### Table of minimum direct gap and mean nearest-neighbour distance for sheets that contain gallium

The following table gives the minimum direct gap and mean nearest-neighbour distance of 10 sheets that contain gallium. The values are results of PBE calculations carried out in Quantum ESPRESSO.

| crystal | minimum direct gap (eV) | mean nearest-neighbour distance (Å) |
|---|---|---|
| GaBiTeSe2 | 0.54 | 2.79 |
| GaTlSe2 | 0.69 | 2.62 |
| Ga4Te2SeS | 1.02 | 2.51 |
| Ga2SbPSe6 | 1.15 | 2.45 |
| GaInSeS | 1.29 | 2.53 |
| GaTe | 1.69 | 2.59 |
| GaSe | 1.93 | 2.48 |
| GaP | 2.04 | 2.26 |
| Ga2SeS | 2.13 | 2.43 |
| GaN | 2.47 | 1.85 |

The minimum direct gap ranges from 0.54 eV for GaBiTeSe2 to 2.47 eV for GaN. On the whole, the minimum direct gap is smaller where the mean nearest-neighbour distance is larger. An exception is GaTe: its mean nearest-neighbour distance is larger than that of Ga4Te2SeS (2.59 Å against 2.51 Å), yet its minimum direct gap is larger (1.69 eV against 1.02 eV).